**Calculated elastic constants C33 of crystals of space group R-3m**

The table below gives the elastic constants C33 of 16 crystals of space group R-3m, as calculated with PBEsol in SIESTA. It should be understood that the mean atomic mass follows from the formula and is not a calculated result.

```
crystal	C33 (GPa)	mean atomic mass (u)
NaBiSe2	54.2	97
Li4BrCl3	62.4	27
NaAsSe2	64.4	64
ZnSnTe2	76.4	110
Pb2SeS	81.6	131
CaLi4CdSi2	82.3	30
ZnPbTe2	82.7	132
Sn2SeS	83.7	87
Ge2SeS	108.3	64
KCrS2	109.0	39
BaSrF4	109.7	50
Lu2C	132.4	121
CdGeN2	246.7	53
Li2Zn4PdPt	246.8	72
CdCN2	263.8	38
Sc2In3N5	349.9	50
```

The values of elastic constant C33 lie between 54.2 GPa, found for NaBiSe2, and 349.9 GPa, found for Sc2In3N5. For the crystals listed, knowledge of the mean atomic mass gives little indication of the elastic constant C33. A steady decline in the elastic constant C33 is seen as one element moves down its group: Ge2SeS 108.3 GPa, Sn2SeS 83.7 GPa, Pb2SeS 81.6 GPa.